The table lists shear modulus and Debye temperature for 11 crystals that contain tungsten, all calculated with MACE-MPA-0 in MACE.

```
crystal     structure  shear modulus (GPa)  elastic Debye temperature (K)
ZrNbWC3          P3m1                164.3                         604.94
Hf3WO8           C2/m                 78.4                         416.96
WSiGe            Fdd2                123.7                         458.31
VWC2            P-4m2                 27.9                         259.81
WMoN2            P3m1                 52.0                         323.50
VWCN             P3m1                136.2                         545.60
WPO5           P4/nmm                 52.4                         435.84
W4Si7Ge          Amm2                191.4                         598.83
Nb3Ni4WSi4         Pm                100.0                         483.72
ReWO6          P4/mmm                115.7                         562.28
TaW3Si4Ge4         Cm                143.8                         492.95
```

In most pairs of crystals, the one with the higher Debye temperature also had the higher shear modulus. ReWO6 and TaW3Si4Ge4 did not fit the tendency. ReWO6 had the higher Debye temperature, 562.28 K against 492.95 K, and still the lower shear modulus, 115.7 GPa against 143.8 GPa. Of the crystals listed, 3 contain germanium. Their mean shear modulus was 153.0 GPa, that of the others 90.9 GPa.

Some of the crystals considered exist only on paper, and calculations of this kind do not show which of them can be made.